We report here the mean nearest-neighbour distance and band gap of 11 films that contain antimony, as calculated at the PBEsol level in the unnamed code.

```
crystal            crystal structure    film  mean nearest-neighbour distance (Å)  band gap (eV)
Al3In2Sb5(11-20)                 R3m   8.9 Å                                 2.69            0.7
Co2SbAs(010)                      Cm  16.4 Å                                 2.33            0.0
AlGa2InSb4(11-20)                R3m   4.4 Å                                 2.63            1.1
ScGe2SbTe5(010)                   Cm  11.9 Å                                 2.78            0.8
ThSb(001)                  rock salt  12.6 Å                                 3.12            0.0
Y2AlRe2Sb(010)                  Amm2   8.4 Å                                 2.67            0.0
Al3InSb3As(11-20)                R3m  17.3 Å                                 2.58            0.5
PtSbAs(001)                    P2_13   9.3 Å                                 2.50            0.0
NiSbSe(001)                    P2_13   6.0 Å                                 2.40            0.0
Sr2MgSb2(110)                 Cmc2_1   9.2 Å                                 2.95            0.8
YScSb(100)                    P4/nmm   6.4 Å                                 3.01            0.0
```

The band gap gives no useful indication of the mean nearest-neighbour distance for the crystals listed here. Of the crystals considered, ThSb(001) has the largest mean nearest-neighbour distance, at 3.12 Å, whereas Co2SbAs(010), at 2.33 Å, has the smallest.